Table of band gaps for crystals of three elements

We calculated the band gaps of 10 crystals of three elements with G0W0@PBE. The calculations were run in VASP 6.6.1. The results are in the table. The relaxation of the structures was done beforehand, with PBEsol. Unlike the other columns, the mean atomic mass is not calculated. It is taken from the formula.

| crystal | structure | mean atomic mass (u) | band gap (eV) |
|---|---|---|---|
| Ga3AlN4 | P3m1 | 36.5 | 3.611 |
| Rb2PtCl4 | P4/mmm | 72.5 | 4.606 |
| Mg2AsI | P3m1 | 62.6 | 2.516 |
| CsPbBr3 | cubic perovskite | 116.0 | 2.503 |
| LaSF | P4/nmm | 63.3 | 2.675 |
| SrMg2Sb2 | P-3m1 | 76.0 | 1.535 |
| Fe3RuC4 | R3 | 39.6 | 0.349 |
| LiMgSb | half-Heusler | 51.0 | 1.781 |
| ZrPtGe | half-Heusler | 119.6 | 1.516 |
| SnNF | half-Heusler | 50.6 | 0.818 |

The band gap is largest for Rb2PtCl4, at 4.606 eV. It is smallest for Fe3RuC4, at 0.349 eV. There is no clear trend between mean atomic mass and band gap in this set of crystals.